Here we collect 8 elemental crystals and their Drude plasma energy, volume per atom and product of resistivity and mean free path. Every value was calculated with RPBE, using VASP.

| crystal | Drude plasma energy (eV) | volume per atom (Å³) | resistivity × mean free path (×10⁻¹⁶ Ω m²) |
|---|---|---|---|
| Al (fcc) | 12.343 | 16.7 | 5.092 |
| Rh (fcc) | 9.652 | 14.3 | 3.322 |
| Mo (bcc) | 8.405 | 16.0 | 6.202 |
| Pt (fcc) | 8.313 | 15.9 | 3.657 |
| Mg (hcp) | 7.600 | 23.6 | 9.684 |
| Fe (bcc) | 6.495 | 11.7 | 5.650 |
| Li (hcp) | 6.433 | 21.1 | 9.957 |
| Hf (hcp) | 4.094 | 23.0 | 14.037 |

There is a rough trend that the volume per atom is larger where the product of resistivity and mean free path is larger. The trend breaks for Fe and Pt. Fe has a product of resistivity and mean free path of 5.650 ×10⁻¹⁶ Ω m² and Pt one of 3.657 ×10⁻¹⁶ Ω m², yet the volume per atom is 11.7 Å³ for Fe and 15.9 Å³ for Pt, so smaller for Fe. Of all crystals in the table, Mg has the largest volume per atom (23.6 Å³) and Fe the smallest volume per atom (11.7 Å³). The 3 crystals that have the hcp structure have a mean volume per atom of 22.6 Å³, the others one of 14.9 Å³.